Crystals of space group Cmmm that contain boron: mean nearest-neighbour distance, density and formation energy

Data: mean nearest-neighbour distance, density and formation energy of 7 crystals of space group Cmmm that contain boron, each value calculated in VASP 6.6.1 with PBEsol.

```
crystal,mean nearest-neighbour distance (Å),density (g/cm³),formation energy (eV/atom)
VBO4,1.728,4.272,-1.856
Mg2TiB6,1.972,3.302,-0.422
Mn2AlB2,1.992,5.957,-0.537
Mn2GaB2,1.996,7.473,-0.382
ThVB4,2.019,8.423,-0.712
ThMoB4,2.048,9.227,-0.622
Mn2InB2,2.062,8.030,-0.241
```

Highest value of mean nearest-neighbour distance: Mn2InB2, 2.062 Å. Lowest value: VBO4, 1.728 Å. A higher density generally goes with a larger mean nearest-neighbour distance. An exception: VBO4, with a higher density than Mg2TiB6 (4.272 g/cm³ against 3.302 g/cm³), has a mean nearest-neighbour distance of 1.728 Å, which is smaller than the 1.972 Å of Mg2TiB6. Along Mn2AlB2 1.992 Å, Mn2GaB2 1.996 Å, Mn2InB2 2.062 Å, the mean nearest-neighbour distance grows at each step as one element is replaced by the next in its group.